**Table of bulk modulus, formation energy and minimum optical phonon frequency for crystals that contain carbon**

This entry gives bulk modulus, formation energy and minimum optical phonon frequency for 8 crystals that contain carbon. The values come from PET-OMAD-S calculations in UPET.

| crystal | bulk modulus (GPa) | formation energy (eV/atom) | min. optical phonon at Γ (cm⁻¹) |
|---|---|---|---|
| HfTaVC3 (Imm2) | 261 | -0.7016 | 139 |
| ZrHf3CN3 (Amm2) | 249 | -1.7662 | 119 |
| Zr2HfMoC4 (Cm) | 242 | -0.7389 | 126 |
| Zr6CN5 (C2/m) | 234 | -1.8294 | 162 |
| YTaC2 (R-3m) | 220 | -0.5737 | 145 |
| ZrAlWC (P-6m2) | 161 | -0.4072 | 65 |
| HfGeSnC (P3m1) | 99 | 0.3976 | 60 |
| ZnSe2C2 (Pc) | 68 | 0.8065 | 95 |

The highest formation energy is that of ZnSe2C2, at 0.8065 eV/atom. The lowest formation energy is that of Zr6CN5, at -1.8294 eV/atom. Bulk modulus and formation energy tend to move in opposite directions. Where the bulk modulus is higher, the formation energy is mostly lower. HfTaVC3 goes against this: its bulk modulus is higher than that of Zr6CN5 (261 GPa against 234 GPa), yet its formation energy is higher (-0.7016 eV/atom against -1.8294 eV/atom).